**Crystals of space group P-3m1 and their product of resistivity and mean free path, c-axis Drude plasma energy, density of states near the Fermi level and volume per atom**

This table holds calculated values for 11 crystals of space group P-3m1. It gives their product of resistivity and mean free path, c-axis Drude plasma energy, density of states near the Fermi level and volume per atom. PBEsol in VASP was used.

| crystal | resistivity × mean free path (×10⁻¹⁶ Ω m²) | c-axis Drude plasma energy (eV) | DOS within 0.2 eV of the Fermi level (states/eV per atom) | volume per atom (Å³) |
|---|---|---|---|---|
| Ti2NbC3 | 11.93 | 5.417 | 0.3 | 10.29 |
| ZrTi2C3 | 25.27 | 3.658 | 0.2 | 10.86 |
| Hf2NbN3 | 6.94 | 7.309 | 0.3 | 11.05 |
| Al3Ni2Rh | 8.04 | 6.373 | 0.6 | 12.31 |
| Al3Cu2 | 13.09 | 5.725 | 0.3 | 14.53 |
| LiTiSe2 | 15.35 | 1.946 | 0.6 | 17.69 |
| YAl2Si2 | 17.15 | 1.720 | 0.3 | 19.63 |
| YAl2Ge2 | 17.73 | 1.883 | 0.3 | 20.31 |
| InAg | 8.90 | 7.884 | 0.3 | 20.49 |
| CaAl2Ga2 | 13.60 | 4.012 | 0.5 | 21.92 |
| In3Au2 | 10.91 | 7.136 | 0.4 | 22.63 |

The largest value of the c-axis Drude plasma energy is 7.884 eV, for InAg. The smallest is 1.720 eV, for YAl2Si2. The c-axis Drude plasma energy and the product of resistivity and mean free path tend to move in opposite directions. A higher c-axis Drude plasma energy mostly goes with a smaller product of resistivity and mean free path. One exception is ZrTi2C3. It has a higher c-axis Drude plasma energy than YAl2Si2 (3.658 eV against 1.720 eV), but a larger product of resistivity and mean free path (25.27 ×10⁻¹⁶ Ω m² against 17.15 ×10⁻¹⁶ Ω m²).